The table holds calculated density of states near the Fermi level and Fermi velocity of 8 crystals of three elements. Method: LDA. Program: PySCF 2.15.1. The crystal structures were relaxed beforehand with PBEsol, a different method. The mean atomic mass comes from the formula, not from the calculations.

```
crystal                mean atomic mass (u)  DOS within 0.2 eV of the Fermi level (states/eV per atom)  mean Fermi velocity (×10⁵ m/s)
ErNiBi (half-Heusler)                144.98                                                       5.77                           0.320
NbMoN2 (P4/mmm)                       54.22                                                       0.62                           5.422
TbSnAs (P-6m2)                       117.52                                                       2.74                           1.311
Ag2PtIr (P4/mmm)                     150.76                                                       1.19                           3.640
NdSmZn2 (Heusler)                    106.34                                                       4.68                           0.654
TaNbGe2 (Pmm2)                       104.78                                                       0.37                           6.451
ScHf2Nb (Pmm2)                       123.71                                                       0.97                           2.859
GdYGe2 (Amm2)                         97.85                                                       0.53                           4.362
```

TaNbGe2 has the highest Fermi velocity in the table, 6.451 ×10⁵ m/s. The lowest Fermi velocity belongs to ErNiBi, with 0.320 ×10⁵ m/s. Crystals with a higher density of states near the Fermi level mostly have a lower Fermi velocity. Compare NbMoN2 and GdYGe2. For NbMoN2, the density of states near the Fermi level is 0.62 states/eV per atom, for GdYGe2 it is 0.53 states/eV per atom. So the density of states near the Fermi level of NbMoN2 is higher. But the Fermi velocity of NbMoN2, 5.422 ×10⁵ m/s, is higher than that of GdYGe2, 4.362 ×10⁵ m/s. 3 crystals contain niobium. Their mean Fermi velocity is 4.911 ×10⁵ m/s. For the others it is 2.057 ×10⁵ m/s.